## Mean nearest-neighbour distance and c-axis Drude plasma energy in crystals of two elements, calculated values

PBE calculations in VASP supply the mean nearest-neighbour distance and c-axis Drude plasma energy for the 16 crystals of two elements of this table.

```
crystal           mean nearest-neighbour distance (Å)  c-axis Drude plasma energy (eV)
RuRe (WC type)                                  2.700                              7.8
Al3Ru (P-3m1)                                   2.623                              7.6
RuRe (P-6m2)                                    2.690                              7.2
Li2Mg (I4/mmm)                                  2.929                              6.6
PdBi (NiAs type)                                2.876                              6.3
PtSb (NiAs type)                                2.787                              6.2
CuPd (CsCl type)                                2.611                              5.7
AuMo2 (P-3m1)                                   2.741                              5.6
PdRu (P-3m1)                                    2.692                              4.3
Ru2Ge3 (I4/mmm)                                 2.619                              3.6
VPd3 (I4/mmm)                                   2.737                              3.5
TaN (NiAs type)                                 2.219                              3.3
CaLa (P4/mmm)                                   3.708                              3.2
TiAu4 (I4/m)                                    2.830                              2.9
Ti2Cd (I4/mmm)                                  2.831                              2.9
Al3Os2 (I4/mmm)                                 2.580                              2.4
```

Across these crystals, the c-axis Drude plasma energy gives no clear guide to the mean nearest-neighbour distance. The 5 crystals that contain ruthenium have a mean c-axis Drude plasma energy of 6.1 eV. The others average 4.4 eV.